**Crystals of space group R3m: calculated minimum direct gap, minimum optical phonon frequency and maximum zone-centre phonon frequency without LO shift**

This table gives minimum direct gap, minimum optical phonon frequency and maximum zone-centre phonon frequency without LO shift for 11 crystals of space group R3m. The values are not measured. They were calculated with r2SCAN, using the unnamed code. The mean atomic mass follows from the chemical formula alone, so it is not a calculated result.

```
crystal      minimum direct gap (eV)  mean atomic mass (u)  min. optical phonon at Γ (cm⁻¹)  max. phonon at Γ, no LO shift (cm⁻¹)
BaCaTi2O6                      2.767                  36.9                           -117.0                                822.36
MgCd4Te3Se2                    0.767                 101.5                             22.2                                300.61
SnC                            1.040                  65.4                             67.3                                660.50
Al3GaInSb5                     0.472                  87.4                             32.0                                327.42
Ga3In2P5                       1.208                  59.4                             45.5                                380.01
Sc2AlIn2N5                     2.699                  41.7                             86.0                                678.84
MgCdSe2                        1.863                  73.7                             45.1                                280.67
Cd5Se2S3                       1.157                  81.6                             25.0                                290.84
GaInGeO4                       2.103                  45.9                             49.3                                707.38
Cd2TeS                         0.464                  96.1                             33.5                                255.69
CdZnS2                         1.786                  60.5                             34.1                                337.54
```

- Among these crystals, the minimum direct gap ranges from 0.464 eV for Cd2TeS to 2.767 eV for BaCaTi2O6.
- As a rule of thumb for this table, the larger the minimum direct gap, the lower the mean atomic mass. Not every pair of crystals follows it.
- MgCdSe2 and Ga3In2P5 do not follow this tendency. MgCdSe2 has the larger minimum direct gap (1.863 eV against 1.208 eV), but its mean atomic mass is higher (73.7 u against 59.4 u).

In the table of phonon frequencies, a negative value stands for an imaginary frequency. An imaginary frequency means that the structure is not stable in this form.